Below you'll find density, volume per atom and formation energy for 9 crystals that contain tellurium. These are calculated values (MACE-MPA-0+D3(BJ), run in MACE).

| crystal | structure | density (g/cm³) | volume per atom (Å³) | formation energy (eV/atom) |
|---|---|---|---|---|
| K2LaYTe4 | C2/m | 4.694 | 36.1 | −1.449 |
| MgZn2CdTe4 | Pm | 5.146 | 31.4 | −0.468 |
| Bi2Sb2Te3Se3 | C2/m | 7.059 | 30.1 | −0.284 |
| Sr2TeSe | R-3m | 4.803 | 33.0 | −1.948 |
| KNaLi2Te2 | Pmma | 3.558 | 25.8 | −1.057 |
| MgZnCdTe3 | P6_3mc | 4.998 | 32.4 | −0.499 |
| Ga4Te2SeS | P3m1 | 5.069 | 26.4 | −0.454 |
| Bi2Te2Se | P2/m | 7.732 | 32.3 | −0.299 |
| WTeSe | R3m | 9.833 | 22.0 | −0.331 |

There is a general tendency for the density to be higher where the formation energy is higher, with some exceptions. It doesn't hold for Bi2Sb2Te3Se3 and WTeSe. With −0.284 eV/atom against −0.331 eV/atom, Bi2Sb2Te3Se3 has the higher formation energy of the two, yet its density (7.059 g/cm³) is lower than that of WTeSe (9.833 g/cm³).

Taking the 5 crystals that contain selenium as one group, their mean density is 6.899 g/cm³, while the other crystals average 4.599 g/cm³. The highest density here belongs to WTeSe, at 9.833 g/cm³. The lowest density belongs to KNaLi2Te2, at 3.558 g/cm³.